This report covers 18 crystals that contain scandium. Their density and volume per atom were obtained from PBE calculations carried out in GPAW 26.7.0 and are given in the following table.

\begin{tabular}{lrrr}
\hline
crystal & structure & density (g/cm³) & volume per atom (Å³) \\
\hline
ScGeSbTe4 & Cmme & 5.788 & 30.73 \\
Sc2SnTe2S2 & I-4m2 & 4.666 & 26.84 \\
ScPbSe2 & P4/mmm & 6.677 & 25.50 \\
MgSc2Se4 & spinel & 4.040 & 25.25 \\
Sc2GeTe2S2 & Imm2 & 4.536 & 25.20 \\
ScAgSe2 & I4\_1/amd & 5.684 & 22.70 \\
ScNbSn2 & Pmn2\_1 & 7.070 & 22.04 \\
Sc3ZrGaIn & P3m1 & 5.248 & 21.66 \\
ScZr3GaIn & P3m1 & 6.506 & 21.41 \\
Sc3Hf3FeTe2 & Amm2 & 8.571 & 21.13 \\
ScNb2AsS4 & P-3m1 & 4.556 & 19.77 \\
Sc3PbC & Pm-3m & 6.216 & 18.92 \\
NaScAg2P2 & P-62m & 5.186 & 18.44 \\
ScBiO3 & P6\_3/mmc & 6.461 & 15.52 \\
ScVSi2 & Pmn2\_1 & 4.072 & 15.50 \\
LaSc2BO6 & R32 & 4.563 & 12.21 \\
Sc2O3 & R-3c & 3.860 & 11.86 \\
ScZrN2 & P4/mmm & 5.821 & 11.71 \\
\hline
\end{tabular}

No clear relation between volume per atom and density is apparent in this table. For reference, the density follows from dividing the mean atomic mass by the volume per atom. A factor of 1.6605 converts the quotient from u/Å³ to g/cm³. The volume per atom ranges from 11.71 Å³ for ScZrN2 to 30.73 Å³ for ScGeSbTe4.